**Elastic constant C11 and elastic constant C33 of crystals that contain chromium**

This page collects calculated elastic constant C11 and elastic constant C33 for 7 crystals that contain chromium. The calculations were carried out in MACE at the MACE-MPA-0 level.

| crystal | structure | C11 (GPa) | C33 (GPa) |
|---|---|---|---|
| ZrCrCN | P4/mmm | 469.41 | 420 |
| Cr2AlB | P6_3/mmc | 316.27 | 341 |
| TaNbMnCr3 | R3m | 315.88 | 306 |
| Ta6Cr7 | R-3m | 314.99 | 280 |
| Ba2MnCrO6 | P4/mmm | 208.90 | 129 |
| Li2NbCr3O8 | R-3m | 167.76 | 196 |
| K3LiCr2O8 | P-3m1 | 50.21 | 83 |

The elastic constant C33 of ZrCrCN, 420 GPa, is the highest value in the table. At the other end, 83 GPa is obtained for K3LiCr2O8. In general, the elastic constant C33 is higher where the elastic constant C11 is higher.

An exception is found for Ba2MnCrO6 and Li2NbCr3O8: the elastic constant C11 of Ba2MnCrO6 is higher (208.90 GPa against 167.76 GPa), yet its elastic constant C33 is lower (129 GPa against 196 GPa). A mean elastic constant C33 of 136 GPa is found for the 3 crystals that contain oxygen, compared with 337 GPa for the rest.